In this example we consider 10 point defects in crystals that contain titanium. For each of them the density of states near the Fermi level and distance to the site's neighbours were calculated at the r2SCAN level using the unnamed code, and the results are collected in the following table.

| crystal | crystal structure | defect | DOS within 0.4 eV of the Fermi level (states/eV per atom) | mean distance to neighbours (Å) |
|---|---|---|---|---|
| Ti | hcp | Mg-doped, cell of 36 atoms | 1.11 | 2.9282 |
| Ba2TiRuO6 | P4/mmm | Cs-doped, cell of 30 atoms | 0.17 | 2.8964 |
| TiSi2 | Cmcm | Nb-doped, cell of 30 atoms | 0.28 | 2.6897 |
| Ti3PtSi4 | Pm | Ta-doped, cell of 32 atoms | 0.55 | 2.6538 |
| TiB2 | P6/mmm | 4.17% Nb | 0.15 | 2.4020 |
| TiN | rock salt | La-doped, cell of 54 atoms | 0.40 | 2.3407 |
| Ti2C | R-3m | P-doped, cell of 36 atoms | 0.65 | 2.3227 |
| Hf2TiN3 | P2_1/m | O-doped, cell of 24 atoms | 0.35 | 2.3099 |
| Hf3TiN4 | C2/m | C-doped, cell of 48 atoms | 0.34 | 2.2008 |
| TiAlMo2C2 | P6_3/mmc | 25% V | 0.43 | 2.0228 |

Knowing the density of states near the Fermi level of a crystal in this table does not allow a reliable guess at its distance to the site's neighbours.